Listed here are the ionisation energy, electron affinity and band gap of 10 sheets that contain gallium. Each value was computed with PBE0@PBE in GPAW. Before these calculations, all crystal structures had been relaxed with PBE+D3(BJ).

| crystal | form | ionisation energy (eV) | electron affinity (eV) | band gap (eV) |
|---|---|---|---|---|
| Ga3TeSe2 | 2 layers | 5.9 | 3.363 | 2.54 |
| Ga4TeSe2S | 2 layers | 6.0 | 3.256 | 2.75 |
| GaS | 4 layers | 6.5 | 3.418 | 3.09 |
| Ga2SeS | single layer | 6.9 | 3.121 | 3.83 |
| Ga5In3Se8 | single layer | 6.6 | 3.432 | 3.19 |
| GaTeCl | single layer | 7.4 | 3.583 | 3.78 |
| AlGaCl6 | single layer | 9.3 | 3.171 | 6.11 |
| GaSe | single layer | 6.7 | 3.127 | 3.54 |
| GaTe | 2 layers | 5.5 | 3.115 | 2.42 |
| GaSBr | single layer | 7.3 | 4.315 | 3.01 |

In general, the higher the ionisation energy, the larger the band gap. This does not hold for GaSBr and Ga5In3Se8. GaSBr has the higher ionisation energy of the two, 7.3 eV against 6.6 eV. Its band gap of 3.01 eV is smaller than the 3.19 eV of Ga5In3Se8.

The band gap is largest for AlGaCl6 (6.11 eV) and smallest for GaTe (2.42 eV). The mean band gap is 2.87 eV for the 4 crystals that contain tellurium and 3.79 eV for the rest.